The table lists volume per atom, band gap and effective electron mass for 8 crystals that contain nitrogen, calculated with PBEsol in VASP 6.6.1.

| crystal | structure | volume per atom (Å³) | band gap (eV) | electron mass (mₑ) |
|---|---|---|---|---|
| Al2Ga3N5 | R3m | 11.01 | 2.30 | 0.2 |
| AlGa7N8 | Cm | 11.25 | 2.13 | 0.2 |
| ScGa5N6 | P3m1 | 11.83 | 2.03 | 0.2 |
| Li2GeSnN2O2 | Pc | 11.97 | 2.23 | 0.3 |
| Zr5SiN8 | F-43m | 12.53 | 0.63 | 0.3 |
| Sc3In4BN8 | P3m1 | 13.92 | 0.45 | 0.2 |
| Y6ZnSiN8 | Pm | 15.49 | 1.25 | 0.4 |
| CsLiSnN2 | P-4m2 | 19.00 | 0.54 | 0.2 |

The band gap ranges from 0.45 eV for Sc3In4BN8 to 2.30 eV for Al2Ga3N5. Across the table, volumes per atom and band gaps mostly move in opposite directions.

Not every pair follows the rule. The volume per atom of Li2GeSnN2O2 is larger than that of AlGa7N8, 11.97 Å³ against 11.25 Å³, yet its band gap, 2.23 eV, is larger than that of AlGa7N8, 2.13 eV. Splitting the table gives a mean band gap of 2.15 eV for the 3 crystals that contain gallium and 1.02 eV for the rest.

Calculations with PBEsol usually give band gaps smaller than experiment.